The change in volume per atom, density of states near the Fermi level and substitution energy of 6 antimony-doped crystals, calculated at the PBEsol level with the unnamed plane-wave code, are listed in the table.

```json
[
  {"crystal": "FeSi", "crystal structure": "CsCl type", "defect": "Sb-doped, cell of 32 atoms", "change in volume (%)": 3.200, "DOS within 0.4 eV of the Fermi level (states/eV per atom)": 0.66, "substitution energy (eV)": 3.7},
  {"crystal": "Ge7SnC4", "crystal structure": "Cm", "defect": "Sb-doped, cell of 36 atoms", "change in volume (%)": 2.779, "DOS within 0.4 eV of the Fermi level (states/eV per atom)": 0.12, "substitution energy (eV)": 0.8},
  {"crystal": "HfN", "crystal structure": "rock salt", "defect": "Sb-doped, cell of 54 atoms", "change in volume (%)": 1.039, "DOS within 0.4 eV of the Fermi level (states/eV per atom)": 0.28, "substitution energy (eV)": 7.2},
  {"crystal": "Si6GeC5", "crystal structure": "Cm", "defect": "Sb-doped, cell of 48 atoms", "change in volume (%)": 0.929, "DOS within 0.4 eV of the Fermi level (states/eV per atom)": 0.10, "substitution energy (eV)": 2.1},
  {"crystal": "SiSn", "crystal structure": "R3m", "defect": "Sb-doped, cell of 32 atoms", "change in volume (%)": 0.181, "DOS within 0.4 eV of the Fermi level (states/eV per atom)": 0.17, "substitution energy (eV)": 0.2},
  {"crystal": "Si5Sn2", "crystal structure": "R3m", "defect": "Sb-doped, cell of 42 atoms", "change in volume (%)": -0.192, "DOS within 0.4 eV of the Fermi level (states/eV per atom)": 0.17, "substitution energy (eV)": 0.5}
]
```

Crystals with a higher substitution energy tend to show a larger change in volume per atom as well. This tendency is not followed by Sb-doped HfN and Sb-doped FeSi. Although the substitution energy of Sb-doped HfN is higher (7.2 eV against 3.7 eV), its change in volume per atom of 1.039 % is smaller than the 3.200 % of Sb-doped FeSi. Among the crystals listed, Sb-doped FeSi exhibits the largest change in volume per atom, at 3.200 %, while Sb-doped Si5Sn2 exhibits the smallest, at −0.192 %. The defects considered are neutral, and the pure elements serve as reference for the exchanged atoms in their energies.